For 16 crystals that contain indium, the table lists the shear modulus, elastic constant C33 and minimum optical phonon frequency as computed with PET-OMat-S. I ran all calculations in UPET.

| crystal | structure | shear modulus (GPa) | C33 (GPa) | min. optical phonon at Γ (cm⁻¹) |
|---|---|---|---|---|
| YSc2In2N5 | I4mm | 104.0 | 257.28 | 89 |
| Sc3In2N5 | R-3m | 103.4 | 332.58 | 80 |
| ZrTaInC | P-6m2 | 81.9 | 246.28 | 53 |
| ScTaInC | P-6m2 | 72.9 | 215.49 | 52 |
| Ba2InAsO6 | P4/mmm | 67.8 | 175.24 | −354 |
| InFeBi2O6 | R3 | 39.6 | 125.56 | 83 |
| ScInCu | P6_3/mmc | 38.0 | 107.82 | 24 |
| Al2Ga3In3As8 | P3m1 | 31.1 | 117.63 | 26 |
| In3AsP2 | P-4m2 | 29.3 | 79.48 | 42 |
| Ga3In4As7 | R3m | 28.0 | 104.50 | 26 |
| Al3Ga2InSb6 | P3m1 | 24.6 | 92.65 | 26 |
| AlIn4Sb2P3 | R3m | 23.7 | 98.12 | 27 |
| In6Sb3As2P | P3m1 | 19.9 | 80.33 | 23 |
| AlIn7Sb5As3 | P3m1 | 19.7 | 84.80 | 18 |
| In5Sb3As2 | R3m | 18.5 | 78.22 | 21 |
| La2Ga5In5Co | I-4m2 | 9.7 | 68.37 | 24 |

I find the highest minimum optical phonon frequency for YSc2In2N5 and the lowest for Ba2InAsO6, at 89 cm⁻¹ and −354 cm⁻¹ respectively. I observe a tendency for the shear modulus to increase along with the minimum optical phonon frequency, with some exceptions. Compare AlIn4Sb2P3 and Ba2InAsO6. The minimum optical phonon frequency of AlIn4Sb2P3 is higher (27 cm⁻¹ against −354 cm⁻¹), but its shear modulus is lower (23.7 GPa against 67.8 GPa), contrary to the tendency.

In the phonon frequencies I list in this table, a negative value stands for an imaginary frequency, which indicates that the structure is not stable in this form. These calculations do not show whether all of these crystals can be made, and some of them exist only on paper.